We calculate the elastic constant C13, Young's modulus and formation energy of 18 crystals of space group R-3m with PET-OMat-S in UPET, and the table below gives the results.

| crystal | C13 (GPa) | Young's modulus (GPa) | formation energy (eV/atom) |
|---|---|---|---|
| SrSnSe2 | 32.88 | 64.1 | −1.211 |
| LaMg2Pd9 | 78.86 | 80.2 | −0.507 |
| Al4CoRh | 95.30 | 92.8 | −0.491 |
| TiPtSi4 | 84.09 | 128.3 | −0.363 |
| Li4InAuPb2 | 20.96 | 40.4 | −0.338 |
| NiRu3Si8 | 142.00 | 80.4 | −0.317 |
| NbNiSi4 | 82.56 | 176.4 | −0.278 |
| Ti3Co4Ag | 113.25 | 136.2 | −0.258 |
| CoAuSi4 | 92.24 | 73.4 | −0.117 |
| ZnFe6Si | 18.09 | 146.4 | −0.117 |
| Ta6V7 | 144.48 | 144.2 | −0.082 |
| Cu2AgPt | 101.68 | 135.4 | −0.028 |
| Al2Co2Cu | 77.23 | 145.3 | 0.016 |
| Co4Rh | 78.55 | 258.6 | 0.064 |
| CoNiMo2Si2 | 160.76 | 78.9 | 0.088 |
| SiSn | 33.39 | 53.9 | 0.250 |
| GaTlCo4Re2 | 123.87 | 131.1 | 0.346 |
| CoCu5 | 99.48 | 15.4 | 0.525 |

Of all entries, Co4Rh shows the highest Young's modulus (258.6 GPa) and CoCu5 the lowest Young's modulus (15.4 GPa). No clear tendency connects formation energy and Young's modulus in the table.